## Band gaps across a set of crystals that contain lead

Using VASP with HSE06, the band gaps were calculated for 10 crystals that contain lead, and the results are collected in the table below. For the relaxation of the crystal structures, LDA was used, a different method from the one behind these values. The mean atomic mass in the table is not a result of the calculations. It follows directly from the formula of each crystal.

\begin{tabular}{lrrr}
\hline
crystal & structure & band gap (eV) & mean atomic mass (u) \\
\hline
SnPbSe2 & Pmm2 & 0.00 & 121.0 \\
Cs2Pb2Br3Cl3 & Cm & 2.25 & 102.6 \\
ZrHf2Pb3O9 & P4/mmm & 3.52 & 80.9 \\
RbLiPb2Cl6 & P4/mmm & 2.25 & 72.0 \\
TiSnPb2O6 & I4/m & 3.48 & 67.7 \\
Ba4Hf2TiPbO12 & I4/mmm & 3.65 & 67.7 \\
ZrTiPb2O6 & Amm2 & 3.27 & 64.9 \\
SrHfTiPbO6 & I-4 & 3.81 & 61.7 \\
PbTiO3 & P4mm & 2.75 & 60.6 \\
Ba2CaZr4PbO12 & I4/mmm & 4.98 & 53.9 \\
\hline
\end{tabular}

Crystals with a larger band gap mostly have a lower mean atomic mass, although this is a tendency and not a strict rule. An exception is Ba4Hf2TiPbO12: its band gap is larger than that of PbTiO3 (3.65 eV against 2.75 eV), yet its mean atomic mass is higher (67.7 u against 60.6 u).